## The density of states near the Fermi level, Debye temperature, elastic constant C44 and band gap of crystals that contain lead from calculation

The following table reports calculated values of the density of states near the Fermi level, Debye temperature, elastic constant C44 and band gap for 11 crystals that contain lead, obtained at the PBE level in VASP.

| crystal | structure | DOS within 0.2 eV of the Fermi level (states/eV per atom) | elastic Debye temperature (K) | C44 (GPa) | band gap (eV) |
|---|---|---|---|---|---|
| Sc3PbC | Pm-3m | 0.5 | 432 | 71.7 | 0.0 |
| Co3PbC | Pm-3m | 0.8 | 381 | 66.6 | 0.0 |
| Y3PbC | Pm-3m | 0.5 | 338 | 54.2 | 0.0 |
| BaNb2PbO6 | Fm-3m | 0.3 | 398 | 43.3 | 0.0 |
| MoPbO3 | cubic perovskite | 0.4 | 332 | 34.0 | 0.0 |
| Ni3PbC | Pm-3m | 0.8 | 280 | 27.9 | 0.0 |
| YPbPSe | P4/mmm | 0.0 | 273 | 23.3 | 0.0 |
| Li2LaPb | Heusler | 0.4 | 225 | 22.2 | 0.0 |
| Mg2Pb | antifluorite | 0.1 | 212 | 21.7 | 0.0 |
| YPb3 | Cu3Au type | 0.6 | 108 | 18.2 | 0.0 |
| MgPb3 | P-6m2 | 0.5 | 102 | 5.0 | 0.0 |

The highest elastic constant C44 in the set belongs to Sc3PbC (71.7 GPa), and the lowest to MgPb3 (5.0 GPa). The data suggest that the elastic constant C44 is generally higher in crystals whose Debye temperature is higher. One departure from the trend concerns BaNb2PbO6 and Co3PbC. Although the Debye temperature of BaNb2PbO6 is higher, at 398 K compared with 381 K, its elastic constant C44 is lower, 43.3 GPa against 66.6 GPa.